Computed density of states near the Fermi level and maximum atomic spin moment of point defects in crystals that contain nickel

I calculated the density of states near the Fermi level and maximum atomic spin moment of 18 point defects in crystals that contain nickel with PBE, using VASP 6.6.1, and collected the results in the following table. All crystals had first been relaxed with PBEsol, and these structures were then used for the calculations.

\begin{tabular}{lrrrr}
\hline
crystal & crystal structure & defect & DOS within 0.4 eV of the Fermi level (states/eV per atom) & max. spin moment of an atom (μB) \\
\hline
Ni & fcc & Au-doped, cell of 27 atoms & 1.47 & 0.7 \\
Ni3Pt2Ru & C2/m & 16.7\% Cu & 1.43 & 0.4 \\
CoNiPd2 & Pmm2 & 25\% Fe & 1.13 & 3.0 \\
Co2NiCu & Pmm2 & 12.5\% Pt & 1.11 & 1.6 \\
Fe6Co3Ni2Pd & Cmmm & 16.7\% Ru & 1.10 & 2.6 \\
FeCoNi & I4mm & Pt-doped, cell of 27 atoms & 1.07 & 2.6 \\
Fe7Co4Ni3 & P4/mmm & 14.3\% Cu & 0.91 & 2.8 \\
FeNi2Ge & P4/mmm & 25\% Bi & 0.89 & 2.1 \\
Fe3Co2Ni3 & P-4m2 & 16.7\% Zn & 0.89 & 2.6 \\
Fe5Ni4Pt & P4/mmm & 20\% Mn & 0.88 & 3.1 \\
Cd2Co3Ni3N2 & Pmmm & 25\% O & 0.82 & 1.1 \\
Ti4NiRu5 & P4/mmm & 5\% Fe & 0.71 & 2.4 \\
NiTe2 & CdI2 type & Mn-doped, cell of 27 atoms & 0.55 & 2.8 \\
FeNiB2 & I-4m2 & 25\% Cu & 0.53 & 0.7 \\
CdNi2O4 & I4\_1/a & Ga-doped, cell of 28 atoms & 0.41 & 0.9 \\
Al3CoNiIr & P4mm & Ni vacancy, cell of 23 atoms & 0.37 & 0.5 \\
Ni2Pd2SiGe3 & Pm & 12.5\% Mn, +3\% biaxial strain in the (001) plane & 0.34 & 2.0 \\
Al2NiO4 & spinel & Sb-doped, cell of 28 atoms & 0.27 & 1.4 \\
\hline
\end{tabular}

At the top end, the maximum atomic spin moment of Fe5Ni4Pt with 20% Mn was 3.1 μB. At the bottom end was Ni3Pt2Ru with 16.7% Cu, with a maximum atomic spin moment of 0.4 μB. Within this set of crystals, maximum atomic spin moment and density of states near the Fermi level showed no clear connection. The 7 crystals that contain iron had a mean maximum atomic spin moment of 2.4 μB, while the mean for the remaining crystals was 1.5 μB.